Below are 12 crystals of space group I4/mmm. Their Fermi velocities come from r2SCAN calculations run in the unnamed code. The crystal structures were relaxed beforehand with PBEsol, a different method from the one used for these values. The mean atomic mass needs no calculation of the crystal. It is fixed by the chemical formula.

| crystal | mean Fermi velocity (×10⁵ m/s) | mean atomic mass (u) |
|---|---|---|
| RbO2 | 1.061 | 39.16 |
| CrNi3 | 2.651 | 57.02 |
| RbN2 | 3.445 | 37.83 |
| Fe2Si | 3.460 | 46.59 |
| Hf2Cu | 4.096 | 140.18 |
| CoCu2 | 4.116 | 62.01 |
| VIr3 | 4.385 | 156.90 |
| TaNi2 | 4.523 | 99.45 |
| NiCu2Ag | 6.185 | 73.41 |
| MnGaNi2 | 6.352 | 60.51 |
| LaC2 | 7.709 | 54.31 |
| YC2 | 9.736 | 37.64 |

Of the crystals in the table, YC2 has the highest Fermi velocity, 9.736 ×10⁵ m/s, and RbO2 the lowest, 1.061 ×10⁵ m/s. Knowing the Fermi velocity of a crystal in this set says little about its mean atomic mass. A similar Fermi velocity does not mean a similar mean atomic mass: Hf2Cu and CoCu2 have Fermi velocities of 4.096 ×10⁵ m/s and 4.116 ×10⁵ m/s but mean atomic masses of 140.18 u and 62.01 u.